Volume per atom and density of crystals of two elements: calculated values

The following table presents the volume per atom and density of 12 crystals of two elements, as calculated with r2SCAN+D3(BJ) using the unnamed plane-wave code.

```
crystal               volume per atom (Å³)  density (g/cm³)
NbSe2 (R3m)                         22.033            6.302
GeSe2 (I-42d)                       27.030            4.722
SnS2 (R-3m)                         23.022            4.396
In2Se3 (Pnma)                       30.121            5.144
HgO (C2/c)                          16.291           11.039
Mg3As2 (Pn-3m)                      22.968            3.221
Na2Se (antifluorite)                25.285            2.735
ZrSe2 (R3m)                         25.455            5.418
CdSe (P3_221)                       24.272            6.547
BiS2 (C2/m)                         23.978            6.304
GaN (R3m)                           11.273            6.167
TiS5 (Cmcm)                         20.133            2.862
```

The values of the volume per atom span the interval between 11.273 Å³, found for GaN, and 30.121 Å³, found for In2Se3. Within this table, the density and the volume per atom show no clear relation to each other.

For any crystal, density follows from two quantities: the mean atomic mass and the volume per atom. Dividing the former, in u, by the latter, in Å³, and multiplying by 1.6605 gives the density in g/cm³. On average, the volume per atom is 25.699 Å³ for the 6 crystals that contain selenium and 19.611 Å³ for the others.